# Heat capacity at 300 K, minimum optical phonon frequency and maximum zone-centre phonon frequency without LO shift for a set of crystals of three elements: calculated values

The following table contains 19 crystals of three elements. For each, the heat capacity at 300 K, minimum optical phonon frequency and maximum zone-centre phonon frequency without LO shift were computed with PET-OMAD-S in UPET.

| crystal | isobaric heat capacity at 300 K (J/(K·mol of atoms)) | min. optical phonon at Γ (cm⁻¹) | max. phonon at Γ, no LO shift (cm⁻¹) |
|---|---|---|---|
| Sc3TiN4 (Pm-3m) | 18.6 | 244.5 | 586 |
| TaInO4 (P2/c) | 19.2 | 104.8 | 796 |
| CaWO4 (I4_1/amd) | 19.4 | 65.4 | 956 |
| LiBeP (P4/nmm) | 20.4 | 203.0 | 615 |
| KTcO4 (I4_1/a) | 20.4 | 61.2 | 923 |
| GaAlP2 (R3m) | 21.5 | 66.0 | 444 |
| Li2GaIr (F-43m) | 21.9 | 172.5 | 434 |
| YRu2P2 (I4/mmm) | 22.5 | 127.0 | 450 |
| GaAlAs2 (I-42d) | 22.8 | 77.3 | 347 |
| In2CdS4 (I-4) | 23.0 | 70.5 | 318 |
| Al2CoCu (Heusler) | 23.0 | 147.0 | 325 |
| LiZnCu2 (Heusler) | 23.3 | 130.6 | 428 |
| NiIrRu2 (P-6m2) | 23.6 | 126.8 | 259 |
| Al2CdTe4 (I-4) | 23.6 | 50.7 | 332 |
| SrMg2Sb2 (P-3m1) | 24.3 | 75.0 | 233 |
| YNiBi (half-Heusler) | 24.5 | 148.0 | 186 |
| InNiSb (half-Heusler) | 24.8 | 137.7 | 159 |
| InAuPd2 (P-3m1) | 25.1 | 66.3 | 218 |
| TlBiSe2 (R-3m) | 25.4 | 44.8 | 144 |

The heat capacity at 300 K ranges from 18.6 J/(K·mol of atoms) for Sc3TiN4 to 25.4 J/(K·mol of atoms) for TlBiSe2. Crystals with a higher heat capacity at 300 K tend to have a lower maximum zone-centre phonon frequency without LO shift, although the relation is not strict. One departure from the trend concerns KTcO4 and Sc3TiN4. With a heat capacity at 300 K of 20.4 J/(K·mol of atoms), KTcO4 lies above Sc3TiN4 at 18.6 J/(K·mol of atoms), but its maximum zone-centre phonon frequency without LO shift, 923 cm⁻¹, is higher than that of Sc3TiN4, 586 cm⁻¹. Among the crystals in the table, 3 contain oxygen. Their mean heat capacity at 300 K is 19.7 J/(K·mol of atoms), while that of the rest is 23.0 J/(K·mol of atoms).